### Calculated minimum optical phonon frequency, maximum zone-centre phonon frequency without LO shift and lattice parameter b for crystals of space group Pm that contain phosphorus

For 9 crystals of space group Pm that contain phosphorus, I calculated minimum optical phonon frequency, maximum zone-centre phonon frequency without LO shift and lattice parameter b with PET-OMat-S+D3(BJ) in UPET 0.3.1, and the table collects them.

| crystal | min. optical phonon at Γ (cm⁻¹) | max. phonon at Γ, no LO shift (cm⁻¹) | b (Å) |
|---|---|---|---|
| TaNbP2O10 | 58.8 | 1054 | 3.281 |
| Al2InBP4 | 81.0 | 650 | 3.707 |
| Ga2B2Sb2AsP | 49.9 | 586 | 3.739 |
| Al3Ga2InP6 | 59.0 | 457 | 3.901 |
| Al2AsP | 65.5 | 437 | 3.930 |
| As3PTe6 | 45.6 | 259 | 3.983 |
| Al4SbAsP2 | 38.7 | 423 | 4.007 |
| Ga4SbAsP2 | 37.2 | 349 | 4.012 |
| In4SbAsP2 | 27.8 | 297 | 4.319 |

There is a tendency for lattice parameter b and maximum zone-centre phonon frequency without LO shift to move in opposite directions: where the lattice parameter b is larger, the maximum zone-centre phonon frequency without LO shift is usually lower. An exception shows up with Ga4SbAsP2, whose lattice parameter b of 4.012 Å is larger than that of As3PTe6 (3.983 Å). Its maximum zone-centre phonon frequency without LO shift, 349 cm⁻¹, is nonetheless higher than the 259 cm⁻¹ of As3PTe6. If you take the 6 crystals that contain arsenic, their lattice parameter b averages 3.998 Å, while the rest come to 3.630 Å. Whether every crystal here can be made is not something these calculations show. Some are known only on paper.